### Change in volume per atom and distance to the site's neighbours of point defects in crystals that contain vanadium

Table lists 7 point defects in crystals that contain vanadium with change in volume per atom and distance to the site's neighbours, calculated with PBEsol in Quantum ESPRESSO 7.5.

```
crystal,crystal structure,defect,change in volume (%),mean distance to neighbours (Å)
TaNbVN3,P-6,16.7% S,8.611,2.315
MgVCrO4,Imma,"Pb-doped, cell of 28 atoms",5.633,2.330
TaVN2,P-6,16.7% Sb,3.299,2.361
V4Zn5,I4/mmm,10% In,3.088,2.726
VN,NiAs type,12.5% O,0.471,2.064
V3Ge,Pm-3n,25% As,-0.383,2.614
Ti2NbVN4,Pmmm,6.25% H,-0.507,2.129
```

Range of distance to the site's neighbours: from 2.064 Å for VN with 12.5% O to 2.726 Å for V4Zn5 with 10% In. In this set, distance to the site's neighbours does not follow change in volume per atom in any clear way. The 4 crystals that contain nitrogen average 2.217 Å in distance to the site's neighbours. The others average 2.557 Å.